Calculated density and lattice parameter a of crystals of space group Im-3

Table 1 gives calculated values of density and lattice parameter a for 12 crystals of space group Im-3. The calculations used r2SCAN and were run in the unnamed code. The mean atomic mass requires no calculation beyond the formula of each crystal.

| crystal | mean atomic mass (u) | density (g/cm³) | a (Å) |
|---|---|---|---|
| FeSb3 | 105.3 | 7.26 | 9.17 |
| IrBi3 | 204.8 | 11.83 | 9.73 |
| RhSb3 | 117.0 | 7.71 | 9.31 |
| NaFe4Sb12 | 100.4 | 7.32 | 9.18 |
| EuRu4P12 | 54.6 | 5.87 | 8.07 |
| IrSb3 | 139.4 | 9.13 | 9.33 |
| IrAs3 | 104.2 | 8.97 | 8.51 |
| CoSb3 | 106.1 | 7.59 | 9.06 |
| NaCo4Sb12 | 101.2 | 7.54 | 9.12 |
| IrP3 | 71.3 | 7.28 | 8.04 |
| CaOs4Sb12 | 133.1 | 9.13 | 9.37 |
| CeRu4P12 | 53.9 | 5.81 | 8.06 |

The data show a tendency for the mean atomic mass and the lattice parameter a to move together. A crystal with a higher mean atomic mass mostly has a larger lattice parameter a. One exception concerns CoSb3 and NaFe4Sb12. Of the two, CoSb3 has the higher mean atomic mass, at 106.1 u compared with 100.4 u. Its lattice parameter a of 9.06 Å is nevertheless smaller than the 9.18 Å found for NaFe4Sb12. The lattice parameter a ranges from 8.04 Å for IrP3 to 9.73 Å for IrBi3.